# Calculated Fermi velocity, density of states near the Fermi level and net spin moment per atom of crystals that contain cobalt

What follows is a table of 11 crystals that contain cobalt together with their Fermi velocity, density of states near the Fermi level and net spin moment per atom, each value calculated with PW91 in FLEUR MaX-R8.1. The structures used here were relaxed beforehand with PBE, a separate method from the one used for the properties.

```
crystal,structure,mean Fermi velocity (×10⁵ m/s),DOS within 0.2 eV of the Fermi level (states/eV per atom),net moment per atom (μB)
ZnCo2Ge,Heusler,2.9,0.6,0.1
TiCo,CsCl type,3.4,0.9,0.4
InCo2Cu,P3m1,2.9,0.8,0.8
CoCu,WC type,3.3,1.0,0.8
CoAg,WC type,3.4,1.0,0.9
CoNiPdRu,Pmmm,2.6,1.4,1.0
CoPd,WC type,3.3,1.1,1.1
Co2Pd,CdI2 type,3.7,0.9,1.3
Co3Ir,R-3m,2.8,1.3,1.3
FeCoNiPt,Pmmm,3.4,0.7,1.4
FeCoPd2,Cmmm,3.0,0.9,1.4
```

Averaged over the 4 crystals that contain palladium, the net spin moment per atom is 1.2 μB. For the rest of the table the mean is 0.8 μB. No clear connection between the net spin moment per atom and the density of states near the Fermi level can be seen in these results.